Computed values of band gap and formation energy for crystals of space group Pmn2_1 that contain sulfur

The table lists the band gap and formation energy of 9 crystals of space group Pmn2_1 that contain sulfur, as calculated with PBE in GPAW.

```
crystal       band gap (eV)  formation energy (eV/atom)
Ta2Nb2TeC2S             0.0                     -0.2886
CdHgSb2S4Cl2            1.5                     -0.4909
GaCuS2                  0.0                     -0.5146
Ga2SeS                  1.2                     -0.5496
ZnCd2TeSeS              0.4                     -0.5672
TaNbS5                  0.9                     -0.7227
Al4SiGeS10              1.9                     -0.7290
Mg3AlBS6                2.5                     -1.1022
CdSO4                   3.1                     -1.3193
```

Crystals with a higher formation energy tend to have a smaller band gap. An exception is formed by CdHgSb2S4Cl2 and ZnCd2TeSeS: the formation energy of CdHgSb2S4Cl2 (-0.4909 eV/atom) is higher than that of ZnCd2TeSeS (-0.5672 eV/atom), yet its band gap (1.5 eV) is larger than that of ZnCd2TeSeS (0.4 eV).